## Table of lattice parameter a and density for crystals with the cubic Laves structure

Listed below are the lattice parameter a and density of 8 crystals with the cubic Laves structure. The numbers come from calculations with PBE as the method and VASP 6.6.1 as the code. The mean atomic mass is given for reference and is obtained from the formula alone.

| crystal | a (Å) | mean atomic mass (u) | density (g/cm³) |
|---|---|---|---|
| V2Ir | 6.8512 | 98.0 | 12.1 |
| Ti2Al | 7.4301 | 40.9 | 4.0 |
| MgB2 | 5.9776 | 15.3 | 2.8 |
| Dy2H | 9.1148 | 108.7 | 5.7 |
| Cs2Ru | 9.8931 | 122.3 | 5.0 |
| Ru2Sb | 7.4489 | 108.0 | 10.4 |
| Zr2Mo | 7.9014 | 92.8 | 7.5 |
| B2Se | 6.3773 | 33.5 | 5.2 |

In most pairs of crystals, the one with the higher mean atomic mass also has the larger lattice parameter a. V2Ir and Ti2Al go against this tendency: V2Ir has the higher mean atomic mass (98.0 u against 40.9 u), yet its lattice parameter a is smaller, 6.8512 Å against 7.4301 Å. No crystal here exceeds Cs2Ru in lattice parameter a, which reaches 9.8931 Å, and none falls below MgB2, which comes to 5.9776 Å.